### Transverse speed of sound and minimum optical phonon frequency computed for crystals of space group C2/c

The table lists 14 crystals of space group C2/c with their transverse speed of sound and minimum optical phonon frequency. Every value comes from my SevenNet-0 calculations in SevenNet.

```
crystal	transverse speed of sound (km/s)	min. optical phonon at Γ (cm⁻¹)
Co4B3	3.63	104.91
Ca2TeO5	3.30	75.43
YMn2O4	3.03	73.30
Sr2TeO5	2.94	54.05
ZnCdSi2O6	2.94	61.37
CuSi2SnO6	2.93	41.29
Li6Hf2S7	2.57	47.18
Ba2TeO5	2.25	35.62
Li6Hf2Se7	2.03	38.66
InAuO3	1.96	79.39
Pd4B3	1.93	42.52
CsLuC2O6	1.75	18.42
LaNbSe4	1.55	41.68
KMnS2	1.09	32.11
```

Co4B3 comes out on top in minimum optical phonon frequency at 104.91 cm⁻¹, while CsLuC2O6 sits at the bottom with 18.42 cm⁻¹. I see a general trend: a higher minimum optical phonon frequency usually comes with a higher transverse speed of sound. An exception I noticed is InAuO3: its minimum optical phonon frequency of 79.39 cm⁻¹ is above the 54.05 cm⁻¹ of Sr2TeO5, but its transverse speed of sound, 1.96 km/s, is lower than the 2.94 km/s I get for Sr2TeO5. The minimum optical phonon frequency goes down with each heavier member of the group: Ca2TeO5 75.43 cm⁻¹, Sr2TeO5 54.05 cm⁻¹, Ba2TeO5 35.62 cm⁻¹. CuSi2SnO6 and LaNbSe4 have nearly the same minimum optical phonon frequency (41.29 cm⁻¹ and 41.68 cm⁻¹), but their transverse speeds of sound differ clearly: 2.93 km/s and 1.55 km/s.

Whether all these crystals can be made is not something these calculations reveal, and some of them exist only on paper.